## Crystals that contain thallium: effective electron mass, formation energy and minimum direct gap

In the table below, 17 crystals that contain thallium are listed together with their effective electron mass, formation energy and minimum direct gap, which were calculated with r2SCAN using GPAW.

\begin{tabular}{lrrrr}
\hline
crystal & structure & electron mass (mₑ) & formation energy (eV/atom) & minimum direct gap (eV) \\
\hline
Tl3AsS3 & R3m & 0.43 & -0.406 & 1.365 \\
AlTlCdTe4 & I-4 & 0.37 & -0.433 & 0.910 \\
TlGeI3 & R3m & 0.35 & -0.597 & 1.090 \\
NaTlS2 & R-3m & 0.41 & -0.721 & 1.260 \\
Tl3SbBr6 & Fm-3m & 0.18 & -0.876 & 1.029 \\
TlPbI3 & Cmcm & 0.37 & -0.914 & 2.501 \\
Tl2SnBr6 & Fm-3m & 0.32 & -1.025 & 1.538 \\
LiTlCl3 & Fm-3m & 0.28 & -1.081 & 1.652 \\
Tl2CO3 & P6\_3/mcm & 0.37 & -1.152 & 1.339 \\
TlPbBr3 & Pnma & 0.42 & -1.156 & 3.123 \\
SrTl2PbI6 & C2/m & 0.39 & -1.271 & 2.859 \\
CsTlICl & P4mm & 0.39 & -1.533 & 3.025 \\
TaTl3O4 & I-43m & 0.44 & -1.648 & 3.094 \\
LaTlS2 & R-3m & 1.09 & -1.763 & 2.870 \\
Tl6SiGeF14 & Cmmm & 0.49 & -2.476 & 3.857 \\
CsScTl2F6 & I4/m & 0.54 & -3.047 & 4.553 \\
ScTlF4 & P4/mmm & 0.64 & -3.446 & 4.939 \\
\hline
\end{tabular}

Crystals with a larger minimum direct gap mostly have a larger effective electron mass as well. TlPbI3 and NaTlS2 run against this tendency. Although TlPbI3 has the larger minimum direct gap (2.501 eV, compared with 1.260 eV for NaTlS2), its effective electron mass of 0.37 mₑ is smaller than the 0.41 mₑ of NaTlS2. A mean effective electron mass of 0.64 mₑ is found for the 3 crystals that contain sulfur, compared with 0.40 mₑ for the rest. A similar minimum direct gap does not imply a similar effective electron mass: SrTl2PbI6 and LaTlS2, at 2.859 eV and 2.870 eV, have an effective electron mass of 0.39 mₑ and 1.09 mₑ respectively.